Band gap and lattice parameter a for a set of crystals of space group R3c

Calculations with rSCAN in VASP provided the band gap and lattice parameter a of 6 crystals of space group R3c, which are summarized in the table below. The mean atomic mass requires no calculation of the crystal. It is obtained from the formula alone.

| crystal | band gap (eV) | a (Å) | mean atomic mass (u) |
|---|---|---|---|
| MgSiO3 | 6.439 | 4.817 | 20 |
| ScAlO3 | 5.221 | 5.065 | 24 |
| LiNbO3 | 3.767 | 5.154 | 30 |
| ScInO3 | 3.488 | 5.415 | 42 |
| GaInS3 | 0.821 | 6.380 | 56 |
| BiFeO3 | 0.747 | 5.590 | 63 |

When the crystals are compared pairwise, the one with the higher mean atomic mass mostly has the larger lattice parameter a too. Against this trend, BiFeO3 has a higher mean atomic mass than GaInS3 (63 u versus 56 u), and still the lattice parameter a of BiFeO3 is smaller: 5.590 Å against 6.380 Å. Among these crystals, GaInS3 has the largest lattice parameter a (6.380 Å), while MgSiO3 has the smallest (4.817 Å).